Using PBE in CP2K, we computed the maximum gap near the Fermi level and maximum atomic spin moment of 6 point defects in crystals that contain yttrium. The table summarizes these results.

```
crystal   crystal structure                                      defect  max. gap near the Fermi level (eV)  max. spin moment of an atom (μB)
YGa2BiO6                 R3  Ga vacancy (site 1 of 2), cell of 29 atoms                               2.364                               0.2
YScAl4N6                 Cm                                     5.56% C                               1.679                               0.7
LaYO3                    Cm                                     5.56% N                               2.516                               0.8
NaYZnN2                I4mm                  Au-doped, cell of 25 atoms                               0.753                               0.5
YInO3                   R32                   N-doped, cell of 30 atoms                               1.065                               0.9
YN              zinc blende            N interstitial, cell of 33 atoms                               1.244                               0.4
```

Among these crystals, the maximum gap near the Fermi level is largest for LaYO3 with 5.56% N (2.516 eV). It is smallest for Au-doped NaYZnN2 (0.753 eV). Knowing the maximum atomic spin moment of a crystal here does not indicate its maximum gap near the Fermi level in any clear way. The mean maximum gap near the Fermi level is 1.982 eV over the 3 crystals that contain oxygen. It is 1.225 eV over the remaining crystals.